Calculations with PBEsol+U in VASP were made for 8 crystals of three elements, and the mean nearest-neighbour distance, density and shear modulus obtained from them are listed below.

| crystal | structure | mean nearest-neighbour distance (Å) | density (g/cm³) | shear modulus (GPa) |
|---|---|---|---|---|
| TiGeO4 | Cmmm | 1.93 | 5.01 | 119.77 |
| PbTiO3 | cubic perovskite | 2.14 | 8.19 | 99.05 |
| HfPbO3 | cubic perovskite | 2.22 | 10.45 | 93.16 |
| ScNiP | half-Heusler | 2.41 | 5.18 | 76.43 |
| CuAgSe | Cmcm | 2.42 | 7.24 | 14.43 |
| FeAsI | Pmn2_1 | 2.43 | 7.51 | 65.09 |
| ScNiBi | half-Heusler | 2.65 | 9.06 | 58.30 |
| HgZnTe2 | P-4m2 | 2.68 | 7.00 | 18.21 |

Of all the crystals listed, TiGeO4 had the highest shear modulus and CuAgSe the lowest. In most cases, a crystal with a larger mean nearest-neighbour distance than another had a lower shear modulus.

One exception was ScNiBi: its mean nearest-neighbour distance was larger than that of CuAgSe (2.65 Å against 2.42 Å), yet its shear modulus, 58.30 GPa, was higher than the 14.43 GPa of CuAgSe. For the 3 crystals that contain oxygen, the mean shear modulus was 103.99 GPa. For the rest of the table it was 46.49 GPa.